We calculated the refractive index at 193 nm, reflectance at 589 nm and volume per atom of 13 crystals that contain sulfur with PBEsol, using VASP 6.6.1, and collect the values below. The mean atomic mass column is computed from the chemical formula alone.

```
crystal               structure  mean atomic mass (u)  refractive index at 193 nm  reflectance at 589 nm (%)  volume per atom (Å³)
CuCSN                    P6_3mc                  30.4                       1.883                         20                 16.65
Cu2ZnSnS4                  Ama2                  54.9                       2.146                         25                 19.55
Ba3P2S8                   P-3m1                  56.2                       2.252                         22                 24.57
Ga2InAgS4                  I4/m                  61.3                       1.909                         31                 21.25
Ga4In3AgS8                 P4/m                  61.7                       1.853                         26                 21.64
Ca2AgAu3Si2S8                P2                  68.2                       2.120                         27                 21.84
TiPbS3         cubic perovskite                  70.2                       0.888                         52                 20.80
Ag4TeS5                    I4/m                  71.9                       1.343                         51                 18.49
CdS                   rock salt                  72.2                       1.410                         32                 19.74
Ag4TeSeS4                    Cm                  76.6                       1.286                         53                 18.97
In4Cu4Se7S                 Imm2                  81.1                       1.923                         29                 23.70
Ag2HgSnSe2S2               Fmm2                  94.6                       1.975                         27                 25.60
CdHg3S4                   Pm-3m                 105.3                       1.168                         36                 20.25
```

Of all entries, Ag4TeSeS4 has the highest reflectance at 589 nm, 53 %, and CuCSN the lowest, 20 %. The reflectance at 589 nm and the refractive index at 193 nm tend to move in opposite directions. Where the reflectance at 589 nm is higher, the refractive index at 193 nm is mostly lower. Ca2AgAu3Si2S8 and CuCSN go against this tendency. Ca2AgAu3Si2S8 has the higher reflectance at 589 nm (27 % against 20 %), yet its refractive index at 193 nm, 2.120, is higher than that of CuCSN, 1.883. Averaged over the 3 crystals that contain copper, the reflectance at 589 nm is 25 %. The remaining crystals average 36 %. These results say nothing about whether every crystal here can be made. Some of them exist only on paper.